### Table of maximum shift of a host atom, defect formation energy and maximum gap near the Fermi level for point defects in crystals that contain sulfur

I have now computed maximum shift of a host atom, defect formation energy and maximum gap near the Fermi level for 9 point defects in crystals that contain sulfur with PBE+D3(BJ), running VASP, and the results are collected in the following table.

```
crystal    crystal structure                                                                 defect  max. shift of a host atom (Å)  defect formation energy (eV)  max. gap near the Fermi level (eV)
MoSeS                   P3m1                             Se vacancy (site 4 of 4), cell of 35 atoms                            0.0                          2.83                                 0.2
WMoS4                    R3m                              S vacancy (site 3 of 4), cell of 23 atoms                            0.1                          3.45                                 0.4
WMo2Se3S3                 Cm                              S vacancy (site 1 of 3), cell of 26 atoms                            0.1                          3.47                                 0.4
CrWSe2S2                P3m1                                     W-on-Cr antisite, cell of 24 atoms                            0.1                         -0.28                                 0.3
Mo2TeSe2S             P2_1/m                                            S vacancy, cell of 23 atoms                            0.1                          3.44                                 0.2
ZrS2               CdI2 type                                      Zr interstitial, cell of 28 atoms                            0.2                          2.75                                 0.3
In2SeS                 P-3m1  S vacancy, −1.5% biaxial strain in the (0001) plane, cell of 31 atoms                            0.3                          2.48                                 0.6
AlPSe2S2                 P-4                                       P interstitial, cell of 25 atoms                            0.9                          1.22                                 1.1
Sn4SeS7                   Cm                             Sn vacancy (site 3 of 4), cell of 23 atoms                            1.1                          3.46                                 0.8
```

- As far as I can see, the maximum shift of a host atom tends to follow the maximum gap near the Fermi level: where the maximum gap near the Fermi level is larger, the maximum shift of a host atom is usually larger too.
- I note an exception in the S vacancy in WMoS4 compared with the Zr interstitial in ZrS2: its maximum gap near the Fermi level is larger (0.4 eV versus 0.3 eV), while its maximum shift of a host atom is smaller (0.1 Å versus 0.2 Å).
- I split the table: the mean maximum gap near the Fermi level is 0.3 eV for the 4 crystals that contain molybdenum and 0.6 eV for the remaining ones.

The defects are neutral, and their energies are for atoms exchanged with the pure elements.